# Density and elastic constant C11 across crystals that contain tellurium

I ran PBEsol calculations in GPAW for 9 crystals that contain tellurium, and the table collects their density and elastic constant C11.

```
crystal             density (g/cm³)  C11 (GPa)
K4TeSe (R-3m)                 2.510       25.7
NaAlCd2Te4 (I-42m)            4.825       47.8
Zn2CdTe2Se (I-4m2)            5.758       84.5
Zn3CdTe4 (P-43m)              5.815       66.7
HfTeF2 (P4/mmm)               6.111      231.2
SnPbTe2 (R-3m)                7.524       84.3
Hg3Te2S (I-4m2)               7.837       72.2
BiTe (rock salt)              8.565      121.4
HfSiTe (P4/nmm)               8.859      196.7
```

Of all entries, HfSiTe has the highest density, at 8.859 g/cm³, and K4TeSe has the lowest, at 2.510 g/cm³. Crystals with a higher elastic constant C11 mostly have a higher density as well, though not in every case. One exception is Zn2CdTe2Se: its elastic constant C11 is higher than that of Hg3Te2S (84.5 GPa against 72.2 GPa), yet its density is lower (5.758 g/cm³ against 7.837 g/cm³). HfTeF2 and BiTe likewise do not fit. Of the two, HfTeF2 has the higher elastic constant C11, 231.2 GPa as opposed to 121.4 GPa, yet I get a density of 6.111 g/cm³ for HfTeF2, which is lower than the 8.565 g/cm³ of BiTe.